We start from 8 films that contain copper. For each of them the table gives the work function, density of states near the Fermi level and net spin moment per atom, calculated at the r2SCAN level with VASP. Keep in mind that the geometries come from a PBE relaxation carried out beforehand.

```
crystal          crystal structure    film  work function (eV)  DOS within 0.2 eV of the Fermi level (states/eV per atom)  net moment per atom (μB)
CoNiCuSn(010)               P2_1/m   4.3 Å               4.579                                                      0.694                       0.5
Co2Cu4Ag(100)                 C2/m  10.5 Å               4.560                                                      0.627                       0.5
CoNiCu(010)                   Imm2   9.0 Å               4.540                                                      0.823                       0.9
Al2CoCuRu2(100)               Cmmm   4.1 Å               4.530                                                      0.735                       0.6
Co3Cu2(001)                   Immm  12.6 Å               4.499                                                      0.804                       1.1
CoCu(11-20)                   R-3m   7.5 Å               4.445                                                      0.622                       0.9
AlCoCu(110)           half-Heusler   3.9 Å               4.241                                                      0.554                       0.4
Na2CuO2(010)                  Immm   4.5 Å               2.817                                                      0.188                       0.2
```

Crystals with a larger net spin moment per atom mostly have a higher density of states near the Fermi level as well, although this is a tendency rather than a strict rule. Compare CoCu(11-20) with CoNiCuSn(010). Although CoCu(11-20) has the larger net spin moment per atom of the two (0.9 μB against 0.5 μB), its density of states near the Fermi level of 0.622 states/eV per atom is lower than the 0.694 states/eV per atom of CoNiCuSn(010).